A table of maximum zone-centre phonon frequency without LO shift, elastic constant C11 and elastic constant C13 for crystals that contain boron

Each row of the table is one of 13 crystals that contain boron, and the columns give the maximum zone-centre phonon frequency without LO shift, elastic constant C11 and elastic constant C13. These numbers were not measured but calculated, with PET-OMAD-S in UPET.

| crystal | structure | max. phonon at Γ, no LO shift (cm⁻¹) | C11 (GPa) | C13 (GPa) |
|---|---|---|---|---|
| GaCu2BS4 | I-4 | 609.8 | 138.1 | 79.5 |
| GaBSbN3 | P3m1 | 957.0 | 275.0 | 56.9 |
| Ga4BAs5 | R3m | 619.1 | 131.5 | 36.9 |
| AuBS2 | I-42d | 619.1 | 20.5 | 87.8 |
| InB2SbP2 | P3m1 | 713.3 | 144.6 | 54.0 |
| YB2 | P6/mmm | 619.5 | 329.1 | 78.3 |
| Al2BSb2As | P3m1 | 580.8 | 109.5 | 36.8 |
| B5SbAs2P2 | R3m | 775.4 | 281.7 | 53.7 |
| Al3BAs4 | R3m | 618.6 | 130.4 | 41.4 |
| OsB2 | P6_3/mmc | 698.8 | 434.6 | 218.7 |
| InBSbAs | R3m | 586.6 | 112.6 | 37.7 |
| InBSbN | P3m1 | 844.4 | 171.7 | 42.3 |
| Al2B6AsP7 | P3m1 | 744.7 | 208.1 | 81.4 |

Comparing any two crystals in the table, the one with the higher elastic constant C11 will usually have the higher maximum zone-centre phonon frequency without LO shift too. This is a general pattern rather than a rule without exceptions. YB2 does not follow this pattern. Its elastic constant C11 of 329.1 GPa is higher than the 171.7 GPa of InBSbN, yet its maximum zone-centre phonon frequency without LO shift, 619.5 cm⁻¹, is lower than that of InBSbN (844.4 cm⁻¹). Of all the crystals in the table, OsB2 has the highest elastic constant C11, at 434.6 GPa, and AuBS2 has the lowest elastic constant C11, at 20.5 GPa.

These results say nothing about whether each crystal can be made in practice. A few of them exist only on paper.